Calculations with LDA, run in FLEUR MaX-R8.1, provide the densities of states near the Fermi level of the 10 crystals that contain hydrogen listed below. All calculations start from geometries that had been relaxed with PBE. Mean atomic masses are fixed by the chemical formula and therefore require no calculation.

| crystal | mean atomic mass (u) | DOS within 0.2 eV of the Fermi level (states/eV per atom) |
|---|---|---|
| Ni2H (R-3m) | 39.5 | 1.19 |
| Hf2PdH2 (I4/mmm) | 93.1 | 0.68 |
| ScHF (half-Heusler) | 21.7 | 0.62 |
| ScVH2 (Pmmm) | 24.5 | 0.61 |
| TiH2 (fluorite) | 16.6 | 0.59 |
| InHF (half-Heusler) | 44.9 | 0.52 |
| ScNbH2 (Pmmm) | 35.0 | 0.49 |
| YHF (half-Heusler) | 36.3 | 0.43 |
| ScTaH2 (Pmmm) | 57.0 | 0.41 |
| ScH2 (fluorite) | 15.7 | 0.25 |

- No clear relation between the mean atomic mass and the density of states near the Fermi level appears in this table.
- Among the crystals in the table, Ni2H has the highest density of states near the Fermi level, at 1.19 states/eV per atom, while ScH2 has the lowest, at 0.25 states/eV per atom.
- A steady decline in the density of states near the Fermi level is seen down the group in the series ScVH2 0.61 states/eV per atom, ScNbH2 0.49 states/eV per atom, ScTaH2 0.41 states/eV per atom.